# Sheets that contain niobium: density of states near the Fermi level, work function and mean nearest-neighbour distance

We calculated the density of states near the Fermi level, work function and mean nearest-neighbour distance of 9 sheets that contain niobium. The method was r2SCAN+D3(BJ), and the program was VASP 6.6.1.

| crystal | form | DOS within 0.2 eV of the Fermi level (states/eV per atom) | work function (eV) | mean nearest-neighbour distance (Å) |
|---|---|---|---|---|
| Nb2PdS6 | single layer | 0.151 | 5.70 | 2.40 |
| NbW3Se4S4 | single layer | 0.351 | 5.65 | 2.45 |
| NbWS4 | single layer | 0.404 | 6.05 | 2.42 |
| NbSnS4 | single layer | 0.445 | 5.69 | 2.50 |
| NbWSe4 | single layer | 0.478 | 5.49 | 2.55 |
| NbWTe4 | 2 layers | 0.493 | 5.10 | 2.73 |
| NbMoSe4 | 2 layers | 0.550 | 5.70 | 2.55 |
| NbSe2 | 3 layers | 0.894 | 5.76 | 2.60 |
| NbS2 | 3 layers | 0.916 | 6.25 | 2.47 |

Of all crystals listed, NbS2 has the highest density of states near the Fermi level (0.916 states/eV per atom). Nb2PdS6 has the lowest density of states near the Fermi level (0.151 states/eV per atom). There is a tendency for density of states near the Fermi level and mean nearest-neighbour distance to move in the same direction. Crystals with a higher density of states near the Fermi level mostly show a larger mean nearest-neighbour distance. An example against the trend is NbS2. Its density of states near the Fermi level of 0.916 states/eV per atom exceeds the 0.493 states/eV per atom of NbWTe4. Its mean nearest-neighbour distance of 2.47 Å is nonetheless smaller than that of NbWTe4, which is 2.73 Å.